Below are the maximum gap near the Fermi level and change in volume per atom of 8 bromine-doped crystals, all calculated in the unnamed plane-wave code at the r2SCAN+rVV10 level.

| crystal | crystal structure | defect | max. gap near the Fermi level (eV) | change in volume (%) |
|---|---|---|---|---|
| W2SeS3 | P-3m1 | Br-doped, cell of 36 atoms | 0.3 | 0.057 |
| LiNbO2 | P6_3/mmc | Br-doped, cell of 32 atoms | 0.4 | 26.560 |
| Ag2HgSiSe2S2 | C2 | Br-doped, cell of 32 atoms | 0.5 | 3.311 |
| GeSe | Pnma | Br-doped, cell of 32 atoms | 0.8 | -1.407 |
| Cu3AsS4 | Pmn2_1 | Br-doped, cell of 32 atoms | 1.1 | 2.281 |
| SnS | Pnma | Br-doped, +2.4% biaxial strain in the (100) plane, cell of 32 atoms | 1.4 | 0.723 |
| C | diamond | Br-doped, cell of 54 atoms | 2.2 | 5.188 |
| TlI | Cmcm | Br-doped, cell of 24 atoms | 2.5 | -1.138 |

Here maximum gap near the Fermi level and change in volume per atom vary without a clear connection. Of all entries, Br-doped TlI has the largest maximum gap near the Fermi level, at 2.5 eV, while Br-doped W2SeS3 has the smallest, at 0.3 eV. Mean maximum gap near the Fermi level: 0.5 eV for the 3 crystals that contain selenium, 1.5 eV for the rest.